## Films that contain silicon: mean nearest-neighbour distance and ionisation energy

The table below lists the mean nearest-neighbour distance and ionisation energy of 8 films that contain silicon, all calculated with PBE in the unnamed code.

```
crystal            crystal structure    film  mean nearest-neighbour distance (Å)  ionisation energy (eV)
SiGeSnN4(010)                 P2_1/m   4.7 Å                                1.779                   5.836
ZnSiBi2(11-20)                   R3m   4.5 Å                                2.640                   4.590
Si9Pb(11-20)                     R3m   5.9 Å                                2.356                   4.127
SiO2(001)                     rutile   8.1 Å                                1.703                   6.808
Si4Ge2SnC3(11-20)                R3m   3.5 Å                                1.984                   4.632
SnSiO4(100)                      I-4  10.5 Å                                1.702                   7.964
VSi3C4(11-20)                   P3m1   7.8 Å                                1.847                   4.507
SnGeSiC(11-20)                   R3m   7.5 Å                                2.061                   4.486
```

The ionisation energy and the mean nearest-neighbour distance tend to move in opposite directions here. Where the ionisation energy is higher, the mean nearest-neighbour distance is usually smaller. One exception is ZnSiBi2(11-20) compared with SnGeSiC(11-20): the ionisation energy of ZnSiBi2(11-20) is higher (4.590 eV against 4.486 eV), but its mean nearest-neighbour distance is larger, at 2.640 Å against 2.061 Å. Of all the crystals listed, ZnSiBi2(11-20) has the largest mean nearest-neighbour distance and SnSiO4(100) the smallest mean nearest-neighbour distance: 2.640 Å and 1.702 Å, respectively.